## Crystals that contain palladium and their maximum zone-centre phonon frequency without LO shift, minimum optical phonon frequency and density

We calculated the maximum zone-centre phonon frequency without LO shift, minimum optical phonon frequency and density of 13 crystals that contain palladium with PET-OMat-S, using UPET, and the results are listed below.

```
crystal      structure  max. phonon at Γ, no LO shift (cm⁻¹)  min. optical phonon at Γ (cm⁻¹)  density (g/cm³)
TiPdSi2         Pmn2_1                                   373                              100             6.01
Co2AgPd2Si5       P4mm                                   346                              -52             7.11
ZrTiPdSi3         Amm2                                   345                              108             5.69
NiPdSi4           R-3m                                   336                               60             5.18
PdPtSiGe          P4mm                                   309                               93            10.73
ScTaPd2Si2         R3m                                   302                               81             7.60
Mg2ZnPd         P4/mmm                                   277                               98             5.38
CoPd2Pt           P2/m                                   240                               58            13.41
MnPd            P4/mmm                                   203                              184             8.82
Co4AgPdSn2         R3m                                   198                              -54             9.54
PdPt2            P-3m1                                   184                               62            17.78
In2Pd3            R-3m                                   181                               58            10.19
InAuPdBi         F-43m                                    98                              -29            11.83
```

PdPt2 comes out on top in density, at 17.78 g/cm³, while NiPdSi4 sits at the bottom with 5.18 g/cm³. If you compare pairs of crystals, the one with the higher density mostly has the lower maximum zone-centre phonon frequency without LO shift. An example that breaks the pattern: TiPdSi2 (density 6.01 g/cm³, maximum zone-centre phonon frequency without LO shift 373 cm⁻¹) and NiPdSi4 (density 5.18 g/cm³, maximum zone-centre phonon frequency without LO shift 336 cm⁻¹). Although the density of TiPdSi2 is higher, its maximum zone-centre phonon frequency without LO shift is higher. A further counterexample: Co2AgPd2Si5 has a higher density than Mg2ZnPd (7.11 g/cm³ and 5.38 g/cm³), yet the maximum zone-centre phonon frequency without LO shift of Co2AgPd2Si5 is higher, at 346 cm⁻¹ against 277 cm⁻¹ for Mg2ZnPd. Crystals that contain platinum (3 of them) have a mean density of 13.97 g/cm³, whereas the other crystals average 7.73 g/cm³. Phonon frequencies below zero in this table are imaginary frequencies written with a minus sign. Any such frequency means the structure cannot be stable in this form.